**Computed minimum direct gaps, crystals of four elements**

For 6 crystals of four elements I calculated the minimum direct gaps with optB88-vdW, using CP2K. The results are in the table. The structures were relaxed beforehand with rVV10, not with the method used here. The mean atomic mass column comes straight from the formula, not from the calculations.

| crystal | mean atomic mass (u) | minimum direct gap (eV) |
|---|---|---|
| TeH4CN2 (P2_12_12) | 21.46 | 1.886 |
| H4CN2O (P2_12_12) | 7.51 | 5.371 |
| H4SeCN2 (P2_12_12) | 15.38 | 2.971 |
| Ge7SnSe7S (Pm) | 75.75 | 0.851 |
| H4CSN2 (P2_12_12) | 9.51 | 3.515 |
| HfTiGe2Te8 (Cm) | 116.03 | 0.301 |

H4CN2O has the largest minimum direct gap in the table, 5.371 eV, and HfTiGe2Te8 has the smallest minimum direct gap, 0.301 eV. The order by mean atomic mass is the order by minimum direct gap turned around, for every crystal in the table. I keep in mind that calculations like these say nothing about whether each crystal can be made, and some exist only on paper.